For this exercise we took 10 crystals that contain titanium and calculated their band gaps with revTPSS, using VASP 6.6.1. The results are in the table. Before these calculations, the crystal structures had been relaxed with PBE. Note for beginners: the mean atomic mass was obtained from the chemical formula alone, not from the calculations.

| crystal | structure | mean atomic mass (u) | band gap (eV) |
|---|---|---|---|
| SrCaTiSnO6 | I-4 | 39.0 | 3.036 |
| HfTiSi3Ge | C2 | 63.9 | 0.000 |
| Zr3Hf2TiC2N4 | Amm2 | 63.2 | 0.000 |
| Zr3Ti3V2C4N4 | P2/m | 39.0 | 0.000 |
| TiO2 | fluorite | 26.6 | 1.185 |
| ZrTiO4 | P2_1 | 33.8 | 2.690 |
| TiNbAl2Pt4 | P4/mmm | 121.9 | 0.000 |
| TiWN | P3m1 | 81.9 | 0.000 |
| ZrTiS4 | P2_1/m | 44.6 | 0.677 |
| Zr6TiGeO16 | C2 | 38.5 | 3.642 |

As a rule, a higher mean atomic mass went along with a smaller band gap in this table. The rule was a tendency, and it had exceptions. The trend breaks for SrCaTiSnO6 and TiO2. Although the mean atomic mass of SrCaTiSnO6 is higher (39.0 u, compared with 26.6 u for TiO2), the band gap of SrCaTiSnO6 is larger (3.036 eV, compared with 1.185 eV).

With a mean atomic mass of 39.0 u, Zr3Ti3V2C4N4 was almost level with Zr6TiGeO16 at 38.5 u. The band gap, however, was 0.000 eV for Zr3Ti3V2C4N4 and 3.642 eV for Zr6TiGeO16. We split the table into two groups. The 4 crystals that contain oxygen had a mean band gap of 2.638 eV, and the rest had a mean of 0.113 eV.